A table of density and mean nearest-neighbour distance for crystals that contain platinum

This table gives calculated density and mean nearest-neighbour distance for 14 crystals that contain platinum. The calculations used MACE-MPA-0 and were run in MACE. Mean atomic masses were taken from the formulas rather than calculated.

| crystal | structure | density (g/cm³) | mean nearest-neighbour distance (Å) | mean atomic mass (u) |
|---|---|---|---|---|
| Hf2ZnPt | P4mm | 14.13 | 2.7979 | 154 |
| NiPdPt2Si2Ge2 | Pm | 10.35 | 2.4197 | 95 |
| Ni3PtGe4 | Pm | 9.42 | 2.4005 | 83 |
| Fe2PdPt | P4/mmm | 12.20 | 2.6971 | 103 |
| Pt4Ir | I4/m | 21.05 | 2.7700 | 195 |
| Nb2PtSi2 | Immm | 9.56 | 2.4897 | 87 |
| NiPtS2 | P-3m1 | 8.76 | 2.4506 | 79 |
| TiAl3Pt2 | P-3m1 | 9.20 | 2.6776 | 86 |
| Fe3CoNi5Pt3 | Pmm2 | 12.19 | 2.5622 | 92 |
| SmNiPtSi2 | I4mm | 9.13 | 2.4933 | 92 |
| MnNi9PdPt | P4mm | 10.26 | 2.5424 | 74 |
| Pt3Ru2 | R-3m | 17.43 | 2.6936 | 157 |
| PtGe | Pnma | 13.25 | 2.5100 | 134 |
| YbPt5 | P6/mmm | 17.22 | 2.7604 | 191 |

The mean nearest-neighbour distance is largest for Hf2ZnPt (2.7979 Å) and smallest for Ni3PtGe4 (2.4005 Å). The density mostly goes up with the mean nearest-neighbour distance. Compare TiAl3Pt2 and NiPdPt2Si2Ge2. The mean nearest-neighbour distance is 2.6776 Å for TiAl3Pt2 and 2.4197 Å for NiPdPt2Si2Ge2, so TiAl3Pt2 has the larger mean nearest-neighbour distance. Still, its density of 9.20 g/cm³ is lower than the 10.35 g/cm³ of NiPdPt2Si2Ge2.